**Density and maximum zone-centre phonon frequency without LO shift of crystals that contain lead**

Calculations with PET-MAD-S 1.6, performed in UPET 0.3.1, provide the density and maximum zone-centre phonon frequency without LO shift of the 8 crystals that contain lead gathered in the following table. Note that the mean atomic mass is determined by the composition, not by the calculations.

```
crystal             mean atomic mass (u)  density (g/cm³)  max. phonon at Γ, no LO shift (cm⁻¹)
CsPbIBr2 (Pmmm)                      125            4.657                                136.00
Si4SnPbC4 (P3m1)                      49            5.446                                889.41
CdPbTeS (P3m1)                       120            5.790                                234.07
ZnSn2Pb2Te5 (P4mm)                   136            7.203                                152.35
CdPbH4 (P4/mmm)                       54            7.275                               1042.56
ZnPbTe2 (I4/mcm)                     132            7.621                                189.74
CuWPb2Se6 (I4/m)                     114            7.955                                251.19
Nb6AlPb (Pm-3)                        99            8.911                                280.38
```

Crystals with a higher maximum zone-centre phonon frequency without LO shift tend to have a lower mean atomic mass. An example of an exception is provided by ZnSn2Pb2Te5 and CsPbIBr2. The maximum zone-centre phonon frequency without LO shift is higher for ZnSn2Pb2Te5 (152.35 cm⁻¹) than for CsPbIBr2 (136.00 cm⁻¹), but the mean atomic mass is higher for ZnSn2Pb2Te5, at 136 u against 125 u.